# The density of states near the Fermi level and work function of films that contain silver

The table collects calculated density of states near the Fermi level and work function for 8 films that contain silver. The method was PW91, and the program SIESTA.

```
crystal         crystal structure                     film  DOS within 0.2 eV of the Fermi level (states/eV per atom)  work function (eV)
LiAg(10-10)             NiAs type                   12.7 Å                                                       0.35                3.15
Sc3Cu2Ag4(001)                  –  14 Å, Cu at the surface                                                       0.79                4.37
Al2Ag3(111)                     –  12 Å, Al at the surface                                                       0.34                4.02
ScAg(110)               CsCl type                   12.2 Å                                                       1.04                3.13
AgAu(110)                  P4/mmm                    8.2 Å                                                       0.31                4.39
Al2CuAg(100)                 Imm2                    8.7 Å                                                       0.38                3.93
Sc3Zn2Ag4(001)                  –  14 Å, Zn at the surface                                                       0.75                3.89
Ag3Au2(111)                     –  12 Å, Au at the surface                                                       0.29                4.99
```

Looking down the column for density of states near the Fermi level, we find the highest value for ScAg(110) (1.04 states/eV per atom) and the lowest for Ag3Au2(111) (0.29 states/eV per atom). On the whole, the work function is smaller where the density of states near the Fermi level is higher, though the tendency is not without exceptions. An exception is Sc3Cu2Ag4(001): its density of states near the Fermi level is higher than that of LiAg(10-10) (0.79 states/eV per atom against 0.35 states/eV per atom), yet its work function is larger (4.37 eV against 3.15 eV). Averaged over the 3 crystals that contain scandium, the density of states near the Fermi level is 0.86 states/eV per atom. Over the remaining crystals it is 0.33 states/eV per atom.